The table below lists the density, mean nearest-neighbour distance and formation energy of 12 crystals that contain indium, which I calculated with SevenNet-l3i5 in SevenNet. Unlike the other values, the mean atomic mass follows from the chemical formula and not from the calculations.

```
crystal            density (g/cm³)  mean nearest-neighbour distance (Å)  mean atomic mass (u)  formation energy (eV/atom)
In3Cu (R-3m)                  7.44                               2.8657                   102                        0.07
GaInTeSe (Ima2)               5.50                               2.7251                    98                       −0.40
LaInCu2 (Heusler)             7.75                               2.9818                    95                       −0.29
InFeCo2 (Heusler)             8.96                               2.5900                    72                        0.02
In3P2N (P3m1)                 5.21                               2.3651                    70                        0.00
InCuO (C2/m)                  6.30                               2.0149                    65                       −0.49
AlInAsP (Pmm2)                4.12                               2.4756                    62                       −0.40
InCuO2 (Pna2_1)               4.79                               1.8903                    53                       −0.94
Y2Sc3InN6 (P3m1)              5.50                               2.3270                    43                       −1.48
InCuF4 (R-3m)                 5.47                               2.2220                    42                       −1.91
ScInO3 (P3m1)                 5.63                               2.1370                    42                       −2.42
ScAl2In2N5 (R3m)              4.89                               2.0120                    40                       −0.77
```

- As a rough rule, the higher the mean atomic mass, the higher the formation energy, with some exceptions.
- Not every pair fits. For GaInTeSe and In3P2N the mean atomic mass is 98 u and 70 u, the formation energy −0.40 eV/atom and 0.00 eV/atom, so GaInTeSe has the lower formation energy in spite of its higher mean atomic mass.
- Here is another case that does not fit. Compared with ScAl2In2N5, Y2Sc3InN6 has the higher mean atomic mass, 43 u against 40 u, and still its formation energy is lower: −1.48 eV/atom as opposed to −0.77 eV/atom.
- Of the crystals in the table, 3 contain scandium. Their mean formation energy is −1.56 eV/atom, against −0.48 eV/atom for the remaining ones.

I should add that calculations of this kind cannot show whether every crystal here can be made. Some exist only on paper.